Crystals with the half-Heusler structure that contain bismuth: maximum zone-centre phonon frequency without LO shift and lattice parameter a

I calculated the maximum zone-centre phonon frequency without LO shift and lattice parameter a of 14 crystals with the half-Heusler structure that contain bismuth with r2SCAN, using VASP 6.6.1, and collected the results in the table below.

```
crystal  max. phonon at Γ, no LO shift (cm⁻¹)   a (Å)
CaTlBi                                 118.09  7.4838
CaHgBi                                 137.59  7.2287
CaAuBi                                 176.18  6.9147
YPtBi                                  162.37  6.7058
YPdBi                                  158.45  6.6911
YNiBi                                  180.77  6.4562
InNiBi                                 141.04  6.3844
LuNiBi                                 176.62  6.3613
ScNiBi                                 221.37  6.2161
MgNiBi                                 227.14  6.2052
ZrCoBi                                 217.93  6.1852
HfCoBi                                 219.38  6.1438
TiCoBi                                 239.13  5.9887
VFeBi                                  252.82  5.8940
```

As a rule, the maximum zone-centre phonon frequency without LO shift is lower where the lattice parameter a is larger, though not in every case. Against this tendency, the maximum zone-centre phonon frequency without LO shift of CaAuBi (176.18 cm⁻¹) is higher than that of InNiBi (141.04 cm⁻¹), although CaAuBi has a larger lattice parameter a (6.9147 Å against 6.3844 Å).

The tendency likewise fails for ScNiBi against ZrCoBi. The lattice parameter a is larger for ScNiBi (6.2161 Å) than for ZrCoBi (6.1852 Å), while the maximum zone-centre phonon frequency without LO shift is higher for ScNiBi (221.37 cm⁻¹) than for ZrCoBi (217.93 cm⁻¹). I see a steady rise of the lattice parameter a along YNiBi 6.4562 Å, YPdBi 6.6911 Å, YPtBi 6.7058 Å, where a single element moves down a group.